Crystals of space group P4mm that contain sulfur, calculated bulk modulus and band gap

This memo covers 7 crystals of space group P4mm that contain sulfur. Their bulk modulus and band gap were calculated with the unnamed code using PBEsol, and the results are tabulated below. The mean atomic mass is derived from the formula, not from the calculations.

| crystal | bulk modulus (GPa) | mean atomic mass (u) | band gap (eV) |
|---|---|---|---|
| Hf2Si2SeS | 129 | 87.36 | 0.0 |
| Ta2SeSN2 | 210 | 83.49 | 0.0 |
| W2SO5 | 49 | 59.97 | 0.4 |
| Zr2Si2SeS | 113 | 58.27 | 0.0 |
| BaSrCu2S2F2 | 73 | 56.77 | 1.6 |
| Sr2Cu2SeSF2 | 71 | 56.42 | 1.5 |
| Sr2Li2SeSF2 | 52 | 42.27 | 3.3 |

Averaged over the 3 crystals that contain fluorine, the band gap is 2.1 eV. For the others the mean is 0.1 eV. A higher mean atomic mass tends to go with a smaller band gap, although not in every case. W2SO5 and Zr2Si2SeS are an exception: the mean atomic mass of W2SO5 is higher (59.97 u against 58.27 u), but its band gap of 0.4 eV is larger than that of Zr2Si2SeS (0.0 eV).